**Volume per atom and density of crystals that contain sulfur**

We calculate the volume per atom and density of 15 crystals that contain sulfur with LDA, running Quantum ESPRESSO, and collect the results in this table. We derive the mean atomic mass from the chemical formula, not from the calculations.

```json
[
  {"crystal": "WTeS", "structure": "P-6m2", "volume per atom (Å³)": 20.350, "density (g/cm³)": 9.343, "mean atomic mass (u)": 114.5},
  {"crystal": "Hg4SeS3", "structure": "P3m1", "volume per atom (Å³)": 25.458, "density (g/cm³)": 7.970, "mean atomic mass (u)": 122.2},
  {"crystal": "YPb3S4", "structure": "Pm-3m", "volume per atom (Å³)": 23.863, "density (g/cm³)": 7.296, "mean atomic mass (u)": 104.8},
  {"crystal": "ZnCdHg2Te2S2", "structure": "P3m1", "volume per atom (Å³)": 27.190, "density (g/cm³)": 6.857, "mean atomic mass (u)": 112.3},
  {"crystal": "Pd3PbS4", "structure": "Pmmm", "volume per atom (Å³)": 20.356, "density (g/cm³)": 6.676, "mean atomic mass (u)": 81.8},
  {"crystal": "Mo2TeS3", "structure": "P3m1", "volume per atom (Å³)": 18.539, "density (g/cm³)": 6.205, "mean atomic mass (u)": 69.3},
  {"crystal": "Y3PbS4", "structure": "Pm-3m", "volume per atom (Å³)": 21.102, "density (g/cm³)": 5.923, "mean atomic mass (u)": 75.3},
  {"crystal": "NiS", "structure": "R3m", "volume per atom (Å³)": 12.829, "density (g/cm³)": 5.873, "mean atomic mass (u)": 45.4},
  {"crystal": "Mn3SeS2", "structure": "Immm", "volume per atom (Å³)": 14.742, "density (g/cm³)": 5.781, "mean atomic mass (u)": 51.3},
  {"crystal": "PdS2", "structure": "Pa-3", "volume per atom (Å³)": 16.337, "density (g/cm³)": 5.778, "mean atomic mass (u)": 56.8},
  {"crystal": "SrHfS3", "structure": "P3m1", "volume per atom (Å³)": 21.914, "density (g/cm³)": 5.490, "mean atomic mass (u)": 72.5},
  {"crystal": "CdS", "structure": "zinc blende", "volume per atom (Å³)": 23.838, "density (g/cm³)": 5.032, "mean atomic mass (u)": 72.2},
  {"crystal": "AgBS2", "structure": "I-42d", "volume per atom (Å³)": 15.276, "density (g/cm³)": 4.968, "mean atomic mass (u)": 45.7},
  {"crystal": "BaTiS3", "structure": "R3m", "volume per atom (Å³)": 21.105, "density (g/cm³)": 4.428, "mean atomic mass (u)": 56.3},
  {"crystal": "SiSeS", "structure": "P3m1", "volume per atom (Å³)": 18.973, "density (g/cm³)": 4.059, "mean atomic mass (u)": 46.4}
]
```

Crystals with a larger volume per atom mostly have a higher mean atomic mass as well. The tendency does not hold for CdS and WTeS. Although CdS has a larger volume per atom (23.838 Å³, against 20.350 Å³ for WTeS), its mean atomic mass of 72.2 u is lower than the 114.5 u of WTeS. Nearly equal volumes per atom (20.350 Å³ for WTeS, 20.356 Å³ for Pd3PbS4) go with clearly different mean atomic masses (114.5 u and 81.8 u). The table's largest volume per atom belongs to ZnCdHg2Te2S2 (27.190 Å³), its smallest to NiS (12.829 Å³).